# Computed values of density of states near the Fermi level and degree of spin polarisation near the Fermi level for crystals that contain platinum

GPAW 26.7.0 calculations at the PBEsol level were carried out for 16 crystals that contain platinum, and the resulting density of states near the Fermi level and degree of spin polarisation near the Fermi level are tabulated below. Unlike the other values, the mean atomic mass follows from the chemical formula.

```
crystal,structure,mean atomic mass (u),DOS within 0.2 eV of the Fermi level (states/eV per atom),degree of spin polarisation (%)
Co3PtSi4,Amm2,60.5,0.591,30
MnFe2Ni2Pt3,Pmmm,108.7,0.853,32
HfCo2Pt2,I4/mmm,137.3,0.846,47
MnFePt2,Pmmm,125.2,1.018,12
Fe3Pd4Pt,Pmmm,98.5,0.805,61
VNi2PtSi4,Pm,59.5,0.545,2
Mn3Pt,Cu3Au type,90.0,1.206,15
CoPtB,Fmmm,88.3,0.973,52
CoNiPdPt,Pmmm,104.8,1.372,71
FePd2Pt,Pmmm,115.9,0.953,30
Fe2Co3Pt3,Fmmm,109.2,0.854,53
Mn2CoNi4Pt,Pmm2,74.8,1.183,27
MnPt7,Cmmm,177.6,1.242,22
CoNiPdPt,Pm,104.8,1.237,64
Fe2Ni2Pt3Ir,Pmmm,125.8,0.875,18
MnFe6PdPt2,P4mm,88.7,0.887,14
```

The degree of spin polarisation near the Fermi level and the density of states near the Fermi level do not appear to be related in any clear way here. The mean degree of spin polarisation near the Fermi level amounts to 49 % among the 7 crystals that contain cobalt and to 23 % among the rest. The highest degree of spin polarisation near the Fermi level in the table is found for CoNiPdPt (Pmmm) (71 %), the lowest for VNi2PtSi4 (2 %).